### Mean nearest-neighbour distance, density of states near the Fermi level and surface energy computed for a set of films with (11-20) faces

What follows are 14 films with (11-20) faces with their mean nearest-neighbour distance, density of states near the Fermi level and surface energy. Every value comes from our own PBEsol calculations in GPAW.

<table>
<tr><th>crystal</th><th>crystal structure</th><th>film</th><th>mean nearest-neighbour distance (Å)</th><th>DOS within 0.2 eV of the Fermi level (states/eV per atom)</th><th>surface energy (J/m²)</th></tr>
<tr><td>TiTaC2(11-20)</td><td>R-3m</td><td>6.2 Å</td><td>2.082</td><td>0.60</td><td>3.906</td></tr>
<tr><td>Si4GeC(11-20)</td><td>P3m1</td><td>7.2 Å</td><td>2.140</td><td>0.24</td><td>0.926</td></tr>
<tr><td>Si3Ge2C(11-20)</td><td>P3m1</td><td>9.1 Å</td><td>2.145</td><td>0.17</td><td>0.615</td></tr>
<tr><td>Ge5C(11-20)</td><td>P3m1</td><td>5.7 Å</td><td>2.209</td><td>0.36</td><td>0.552</td></tr>
<tr><td>CoCuSi4(11-20)</td><td>R-3m</td><td>3.9 Å</td><td>2.314</td><td>0.39</td><td>1.419</td></tr>
<tr><td>Co3Ge2(11-20)</td><td>P-6m2</td><td>5.8 Å</td><td>2.353</td><td>1.11</td><td>1.730</td></tr>
<tr><td>Si5Pb(11-20)</td><td>P3m1</td><td>4.0 Å</td><td>2.461</td><td>0.54</td><td>0.919</td></tr>
<tr><td>VAl(11-20)</td><td>WC type</td><td>4.1 Å</td><td>2.484</td><td>0.98</td><td>1.961</td></tr>
<tr><td>ZnCuTe2(11-20)</td><td>P3m1</td><td>8.3 Å</td><td>2.510</td><td>0.47</td><td>0.400</td></tr>
<tr><td>AgRu(11-20)</td><td>WC type</td><td>6.7 Å</td><td>2.538</td><td>1.01</td><td>1.619</td></tr>
<tr><td>TiRh(11-20)</td><td>R-3m</td><td>8.8 Å</td><td>2.552</td><td>1.08</td><td>1.997</td></tr>
<tr><td>HfTi2(11-20)</td><td>P-6m2</td><td>11.6 Å</td><td>2.733</td><td>1.44</td><td>2.112</td></tr>
<tr><td>GePb(11-20)</td><td>P3m1</td><td>5.8 Å</td><td>2.773</td><td>0.27</td><td>0.373</td></tr>
<tr><td>YSc(11-20)</td><td>WC type</td><td>6.9 Å</td><td>3.219</td><td>1.84</td><td>1.155</td></tr>
</table>

No crystal in the table has a surface energy above that of TiTaC2(11-20) (3.906 J/m²) or below that of GePb(11-20) (0.373 J/m²). Crystals with a higher surface energy tend to have a higher density of states near the Fermi level as well, though this is a tendency and not a strict rule. An exception to watch for is TiTaC2(11-20). Its surface energy of 3.906 J/m² is above the 1.155 J/m² of YSc(11-20), and still its density of states near the Fermi level (0.60 states/eV per atom) is lower than that of YSc(11-20) (1.84 states/eV per atom).